**Computed data for crystals of space group Imm2: minimum optical phonon frequency, volume per atom, maximum zone-centre phonon frequency without LO shift and formation energy**

All values in the table were calculated with SevenNet-l3i5+D3(BJ) in SevenNet and give the minimum optical phonon frequency, volume per atom, maximum zone-centre phonon frequency without LO shift and formation energy of 8 crystals of space group Imm2.

| crystal | min. optical phonon at Γ (cm⁻¹) | volume per atom (Å³) | max. phonon at Γ, no LO shift (cm⁻¹) | formation energy (eV/atom) |
|---|---|---|---|---|
| Ga5SbAs2P2 | 50.10 | 22.7 | 337.3 | -0.28 |
| TaNbP2 | 133.34 | 15.5 | 342.1 | -1.05 |
| Al5SbAs2P2 | 61.66 | 22.9 | 414.4 | -0.40 |
| TaNbN2 | 129.33 | 10.7 | 508.6 | -1.11 |
| MgSc2PbO6 | 42.24 | 12.3 | 658.7 | -2.53 |
| B5SbAs2P2 | 93.88 | 13.4 | 714.5 | -0.08 |
| BaTi2SnO6 | 49.14 | 13.0 | 762.6 | -2.75 |
| HfSi2GeO8 | -176.48 | 9.5 | 908.5 | -2.56 |

In the table, the largest volume per atom belongs to Al5SbAs2P2 (22.9 Å³) and the smallest volume per atom to HfSi2GeO8 (9.5 Å³). In general, the maximum zone-centre phonon frequency without LO shift is lower for crystals whose volume per atom is larger.

Against this tendency, B5SbAs2P2 has a larger volume per atom than TaNbN2 (13.4 Å³ and 10.7 Å³) and still a higher maximum zone-centre phonon frequency without LO shift (714.5 cm⁻¹ and 508.6 cm⁻¹). The mean volume per atom is 19.7 Å³ for the 3 crystals that contain arsenic and 12.2 Å³ for the others. In the series B5SbAs2P2 13.4 Å³, Al5SbAs2P2 22.9 Å³, Ga5SbAs2P2 22.7 Å³, one element moves down its group, but the volume per atom does not change in one direction throughout. Imaginary frequencies are listed as negative values. Their presence shows that the structure is unstable in the given form.